Formation energy, band gap and lattice parameter a of crystals of space group Fm-3m that contain oxygen

This table holds calculated values for 9 crystals of space group Fm-3m that contain oxygen. It gives their formation energy, band gap and lattice parameter a. WC in SIESTA was used.

| crystal | formation energy (eV/atom) | band gap (eV) | a (Å) |
|---|---|---|---|
| K2TaBiO6 | -1.960 | 0.0 | 8.204 |
| Ba2TiPbO6 | -2.667 | 1.2 | 8.272 |
| Ca2TiPbO6 | -2.466 | 1.9 | 8.062 |
| Ba2LiRuO6 | -2.105 | 0.0 | 8.019 |
| Sr2TiSnO6 | -2.861 | 3.1 | 7.987 |
| Ba2NaReO6 | -2.495 | 1.9 | 8.281 |
| K2TaNbO6 | -2.788 | 1.7 | 7.978 |
| Ba2TiNbO6 | -3.235 | 0.0 | 8.071 |
| Ba2LaAsO6 | -2.652 | 3.3 | 8.415 |

Knowing the lattice parameter a does not help to predict the formation energy in this set. The lattice parameter a is largest for Ba2LaAsO6 (8.415 Å) and smallest for K2TaNbO6 (7.978 Å). Among the crystals, 5 contain barium. On average, their lattice parameter a is 8.212 Å. The remaining crystals average 8.058 Å. For Ca2TiPbO6, the lattice parameter a is 8.062 Å and the formation energy is -2.466 eV/atom. For Ba2TiNbO6, they are 8.071 Å and -3.235 eV/atom. So the lattice parameter a matches closely, but the formation energy clearly differs.